# Table of formation energy and volume per atom for crystals that contain tin

Calculated values only: formation energy and volume per atom of 12 crystals that contain tin, obtained with the unnamed code at the PBE+D3(BJ) level. Mean atomic mass follows from the chemical formula alone and is given for comparison.

\begin{tabular}{lrrrr}
\hline
crystal & structure & formation energy (eV/atom) & mean atomic mass (u) & volume per atom (Å³) \\
\hline
MgSn2O3 & Cmme & -1.62 & 51.62 & 17.5 \\
TiSnPbC & Pmm2 & 0.41 & 96.45 & 21.7 \\
TiSn2Se2S4 & P3m1 & -0.73 & 63.50 & 22.2 \\
TaSnSe2S2 & Pm & -0.67 & 86.95 & 23.0 \\
HfSnPbC & Pmm2 & 0.38 & 129.10 & 23.2 \\
TiSnSe4 & P-3m1 & -0.70 & 80.41 & 23.2 \\
ZrSnSe2S2 & P2/m & -0.91 & 72.00 & 23.8 \\
ZrSnSe4 & P-3m1 & -0.85 & 87.64 & 25.0 \\
SnTeSe & R3m & -0.11 & 108.43 & 27.2 \\
PtSnTe4 & C2/m & -0.24 & 137.36 & 27.3 \\
TiNbSnTe6 & Cm & -0.40 & 113.90 & 27.4 \\
TaSnTe4 & P2/m & -0.21 & 135.01 & 29.3 \\
\hline
\end{tabular}

In general, formation energy and mean atomic mass go up together here, with a few departures. Not every pair fits. TiSnPbC has 0.41 eV/atom for the formation energy and PtSnTe4 has -0.24 eV/atom, but the mean atomic mass of TiSnPbC (96.45 u) is lower than that of PtSnTe4 (137.36 u). Of all entries, TiSnPbC has the highest formation energy (0.41 eV/atom) and MgSn2O3 the lowest (-1.62 eV/atom).